Band gap and volume per atom of crystals of space group P3m1: Calculated Values

The band gap and volume per atom of 16 crystals of space group P3m1 were computed in VASP 6.6.1 at the LAK level and are listed here. These calculations say nothing about whether each crystal can be made, and some of them exist only on paper.

```
crystal	band gap (eV)	volume per atom (Å³)
GeSnC4	0.00	11.81
ZnGeN2	0.00	12.08
AlBSbN	0.00	14.89
CdHg2Te3	0.00	37.86
Co2NiIr	0.00	12.51
Si2C	0.00	13.14
Ga2SbN	0.00	20.28
Al3NiRhIr	0.00	13.17
Ga2AsN	0.00	17.51
CdSiSbN	0.00	22.19
Al2GaSb3	0.86	30.75
SiGe	0.99	22.16
Al2GaAs3	1.80	23.65
Al2GaP3	2.33	20.86
Si3GeC4	2.76	10.90
AlBN2	5.37	8.31
```

Across the table, the volume per atom says little about the band gap. At 37.86 Å³, the volume per atom of CdHg2Te3 is the largest in the set, and at 8.31 Å³, that of AlBN2 is the smallest. Down the group, the volume per atom rises without a break: Al2GaP3 20.86 Å³, Al2GaAs3 23.65 Å³, Al2GaSb3 30.75 Å³.